### Table: energy above the bulk, mean nearest-neighbour distance, electron affinity and band gap of sheets that contain oxygen

For 7 sheets that contain oxygen, the energy above the bulk, mean nearest-neighbour distance, electron affinity and band gap were calculated with rev-vdW-DF2 using VASP 6.6.1. The results are tabulated below.

```
crystal          form  energy above the bulk (J/m²)  mean nearest-neighbour distance (Å)  electron affinity (eV)  band gap (eV)
WO2          4 layers                         0.323                               2.0512                    5.27           1.12
NiO2     single layer                         0.300                               1.8751                    7.15           1.29
SnPb2O3      2 layers                         0.328                               2.2555                    2.83           1.38
PbO          5 layers                         0.289                               2.3391                    2.85           1.51
V2Sn3O8      2 layers                         0.338                               1.8339                    3.71           2.10
MoSnO5   single layer                         0.392                               1.8759                    5.99           2.47
SbAsO4       2 layers                         0.481                               1.7732                    3.47           3.20
```

At the top of the range for mean nearest-neighbour distance stood PbO with 2.3391 Å, and at the bottom stood SbAsO4 with 1.7732 Å. Crystals with a larger mean nearest-neighbour distance mostly had a lower energy above the bulk.

One case ran the other way: SnPb2O3, with the larger mean nearest-neighbour distance (2.2555 Å against 1.8751 Å for NiO2), had an energy above the bulk of 0.328 J/m², higher than the 0.300 J/m² of NiO2. Similar mean nearest-neighbour distance did not mean similar energy above the bulk here. For NiO2 and MoSnO5 the mean nearest-neighbour distance was 1.8751 Å and 1.8759 Å, while the energy above the bulk was 0.300 J/m² and 0.392 J/m².